# Calculated substitution energy and density of states near the Fermi level for point defects in crystals that contain tin

The table lists the substitution energy and density of states near the Fermi level of 11 point defects in crystals that contain tin, calculated with PBEsol in Quantum ESPRESSO.

```
crystal,crystal structure,defect,substitution energy (eV),DOS within 0.4 eV of the Fermi level (states/eV per atom)
Si5GeSnC5,P3m1,"Ga-doped, cell of 36 atoms",0.270,0.11
SiGeSn,P-3m1,"Ga-doped, cell of 24 atoms",-0.196,0.13
GeSn,R-3m,"In-doped, cell of 28 atoms",0.302,0.13
CdSnP2,R3m,"Ag-doped, cell of 28 atoms",0.654,0.19
WGe2SnO8,Cmm2,"Ga-doped, cell of 24 atoms",-1.351,0.20
Cs4Au7Sn2,R-3m,"Ag-doped, cell of 26 atoms",0.386,0.26
SnP,rock salt,"Ge-doped, cell of 32 atoms",0.425,0.33
HgPtSn,half-Heusler,"Zn-doped, cell of 24 atoms",0.587,0.39
GaCuSn2O6,R3,"Pb-doped, cell of 40 atoms",2.423,0.60
TiCo2Sn,Heusler,"Pd-doped, cell of 32 atoms",-0.002,0.61
Zr3Sn,Pm-3n,"Y-doped, cell of 32 atoms",0.277,1.23
```

In this table, the density of states near the Fermi level and the substitution energy show no clear relation. The density of states near the Fermi level ranges from 0.11 states/eV per atom for Ga-doped Si5GeSnC5 to 1.23 states/eV per atom for Y-doped Zr3Sn. Taking the 4 crystals that contain germanium separately, their mean density of states near the Fermi level is 0.14 states/eV per atom, compared with 0.52 states/eV per atom for the remaining crystals.

All defects are neutral. Their energies refer to atoms exchanged with the pure elements.